For 13 films with (001) faces, the table gives the mean nearest-neighbour distance, band gap, surface energy and ionisation energy as calculated with r2SCAN in the unnamed plane-wave code.

| crystal | crystal structure | film | mean nearest-neighbour distance (Å) | band gap (eV) | surface energy (J/m²) | ionisation energy (eV) |
|---|---|---|---|---|---|---|
| HfTe2(001) | Fd-3m | 11.3 Å | 2.8169 | 0.3 | 0.40 | 5.31 |
| CdO(001) | rock salt | 4.7 Å | 2.3369 | 0.4 | 0.77 | 5.01 |
| YSc2N3(001) | Cmcm | 9.3 Å | 2.1999 | 0.6 | 1.13 | 3.42 |
| InSb(001) | Pa-3 | 7.9 Å | 2.8079 | 0.8 | 0.33 | 4.71 |
| Sr2NF(001) | Fd-3m | 10.6 Å | 2.5437 | 1.1 | 0.54 | 2.50 |
| AgCl(001) | rock salt | 22.2 Å | 2.7551 | 1.5 | 0.23 | 5.69 |
| GeSnO4(001) | P2_1/c | 10.3 Å | 1.8678 | 1.7 | 1.60 | 7.56 |
| TiO2(001) | rutile | 11.7 Å | 1.8115 | 2.7 | 1.41 | 6.41 |
| Sr5TeSe4(001) | I4/m | 6.3 Å | 3.0992 | 2.9 | 0.37 | 4.81 |
| LiNbO3(001) | C2/c | 9.8 Å | 1.8567 | 3.2 | 2.31 | 6.51 |
| ScVO4(001) | I4_1/a | 5.3 Å | 1.7722 | 3.3 | 0.66 | 8.18 |
| Li2TiF6(001) | P4_2/mnm | 13.6 Å | 1.8880 | 5.1 | 0.31 | 8.80 |
| RbCl(001) | rock salt | 6.7 Å | 3.2533 | 5.5 | 0.13 | 6.29 |

Crystals with a larger band gap tend to have a higher ionisation energy as well, although the trend is not strict. Compared with HfTe2(001), Sr2NF(001) has a larger band gap (1.1 eV against 0.3 eV) but a lower ionisation energy (2.50 eV against 5.31 eV), contrary to the trend.